**A table of density of states near the Fermi level and formation energy for crystals of space group P6_3/mmc**

Here we look at 10 crystals of space group P6_3/mmc. Their density of states near the Fermi level and formation energy were calculated with LDA, using Quantum ESPRESSO, and are given in the table. The mean atomic mass in the table is not a calculated result, since it follows directly from the formula.

| crystal | mean atomic mass (u) | DOS within 0.2 eV of the Fermi level (states/eV per atom) | formation energy (eV/atom) |
|---|---|---|---|
| Li2CuP | 27.10 | 0.09 | -0.6218 |
| Na2MgCd | 45.67 | 0.50 | -0.0016 |
| Mg3Sn | 47.91 | 0.46 | -0.1444 |
| MoN | 54.98 | 0.37 | -0.8464 |
| BaCuP | 77.28 | 0.21 | -0.7944 |
| Pd2Si | 80.31 | 0.44 | -0.5729 |
| Ti3Pb | 87.70 | 1.09 | -0.1419 |
| SrRhAs | 88.48 | 0.90 | -0.8142 |
| Ru3Mo | 99.79 | 0.95 | -0.0624 |
| La3Sc | 115.42 | 1.43 | 0.0606 |

When we compare the density of states near the Fermi level with the formation energy, we see that a higher density of states near the Fermi level usually comes with a higher formation energy. One case that goes against this is SrRhAs compared with Pd2Si. With a density of states near the Fermi level of 0.90 states/eV per atom against 0.44 states/eV per atom, SrRhAs has the higher density of states near the Fermi level, but its formation energy of -0.8142 eV/atom is lower than the -0.5729 eV/atom of Pd2Si. Of all the crystals in the table, La3Sc has the highest formation energy (0.0606 eV/atom) and MoN the lowest (-0.8464 eV/atom).